Table of defect formation energy and outward shift of the neighbours for point defects in crystals that contain aluminium

The table below lists the defect formation energy and outward shift of the neighbours of 6 point defects in crystals that contain aluminium, all calculated with PET-OMat-S in UPET.

```
crystal     crystal structure                                                       defect  defect formation energy (eV)  mean outward shift of neighbours (Å)
LaYAlGaO6                  R3                          Ga-on-La antisite, cell of 40 atoms                          5.99                                 -0.39
Al8NiCuMo2             P4/mmm  Cu-on-Mo antisite (next to 8 Al and 2 Cu), cell of 24 atoms                          1.68                                 -0.01
Al2Ga3InP6                 R3                   Al vacancy (site 1 of 2), cell of 23 atoms                          4.82                                 -0.11
Al2Cu               CdI2 type                          Cu-on-Al antisite, cell of 27 atoms                          0.33                                 -0.03
Al3GaAs2P2               Pmm2                  As vacancy (next to 4 Al), cell of 31 atoms                          3.60                                 -0.15
Al6SbAs3P2                 Cm            Sb-on-Al antisite (site 2 of 4), cell of 36 atoms                          2.25                                  0.24
```

There is a rough inverse trend. A larger outward shift of the neighbours usually comes with a lower defect formation energy. Compare the Sb-on-Al antisite in Al6SbAs3P2 and the Cu-on-Al antisite in Al2Cu: the Sb-on-Al antisite in Al6SbAs3P2 has an outward shift of the neighbours of 0.24 Å and the Cu-on-Al antisite in Al2Cu one of -0.03 Å, so the Sb-on-Al antisite in Al6SbAs3P2 has the larger outward shift of the neighbours. Its defect formation energy is higher, though: 2.25 eV for the Sb-on-Al antisite in Al6SbAs3P2, 0.33 eV for the Cu-on-Al antisite in Al2Cu.